**Band gap, density and volume per atom of crystals of space group R3m that contain tungsten: calculated values**

For 11 crystals of space group R3m that contain tungsten I computed the band gap, density and volume per atom with r2SCAN+rVV10 in VASP. The table gives the results.

```json
[
  {"crystal": "WS2", "band gap (eV)": 1.177, "density (g/cm³)": 7.60, "volume per atom (Å³)": 18.06},
  {"crystal": "W4TeS7", "band gap (eV)": 1.175, "density (g/cm³)": 7.76, "volume per atom (Å³)": 19.39},
  {"crystal": "WSe2", "band gap (eV)": 1.164, "density (g/cm³)": 9.13, "volume per atom (Å³)": 20.72},
  {"crystal": "WSeS", "band gap (eV)": 1.098, "density (g/cm³)": 8.47, "volume per atom (Å³)": 19.27},
  {"crystal": "WTe2", "band gap (eV)": 1.071, "density (g/cm³)": 9.37, "volume per atom (Å³)": 25.95},
  {"crystal": "WTeS", "band gap (eV)": 0.770, "density (g/cm³)": 8.90, "volume per atom (Å³)": 21.36},
  {"crystal": "Ta2Co9W", "band gap (eV)": 0.000, "density (g/cm³)": 13.02, "volume per atom (Å³)": 11.44},
  {"crystal": "Co2Ni2WSi7", "band gap (eV)": 0.000, "density (g/cm³)": 6.54, "volume per atom (Å³)": 13.03},
  {"crystal": "TiWGe", "band gap (eV)": 0.000, "density (g/cm³)": 10.63, "volume per atom (Å³)": 15.85},
  {"crystal": "TiWC", "band gap (eV)": 0.000, "density (g/cm³)": 10.76, "volume per atom (Å³)": 12.54},
  {"crystal": "TaWN", "band gap (eV)": 0.000, "density (g/cm³)": 16.57, "volume per atom (Å³)": 12.65}
]
```

Replacing one element by the next in its group, as in WS2 1.177 eV, WSe2 1.164 eV, WTe2 1.071 eV, lowers the band gap at each step. Most crystals with a larger band gap also have a larger volume per atom. One exception is WS2: its band gap is larger than that of WTe2 (1.177 eV against 1.071 eV), yet its volume per atom is smaller (18.06 Å³ against 25.95 Å³). The mean band gap is 1.055 eV for the 4 crystals that contain sulfur and 0.319 eV for the remaining ones.